Table of band gaps for crystals of space group I4/m that contain oxygen

Calculations with HSE06 in the unnamed code gave the band gaps of 18 crystals of space group I4/m that contain oxygen, which are listed in the table. Before these calculations, all structures were relaxed with PBEsol. No calculation was needed for the mean atomic mass, which followed from the formula.

```
crystal    band gap (eV)  mean atomic mass (u)
TiMoPb2O6           0.00                  65.4
Ca2FePbO6           0.00                  43.9
Sr2FePbO6           0.00                  53.4
Sr2FeTeO6           0.00                  45.5
Sr2ZrRuO6           0.00                  46.4
Ca2ZrRuO6           0.00                  36.8
Sr2TiMoO6           0.00                  41.5
Sr2PtTeO6           0.54                  59.4
MgMoPb2O6           2.27                  63.1
CuPb2TeO6           2.44                  70.2
Sr2CuTeO6           3.06                  46.2
ZrTiPb2O6           3.38                  64.9
Sr2MgMoO6           3.57                  39.1
Sr2ZrTiO6           4.25                  41.0
Sr2HfTiO6           4.38                  49.8
Ca2ZrTiO6           4.52                  31.5
Sr2ZrHfO6           5.51                  54.1
Sr2HfSnO6           5.95                  56.8
```

The mean band gap was 5.28 eV for the 3 crystals that contain hafnium and 1.60 eV for the rest. The table showed no evident trend linking the band gap to the mean atomic mass.

Whether every crystal in this data set can be made was not shown by these calculations. Some are known only on paper.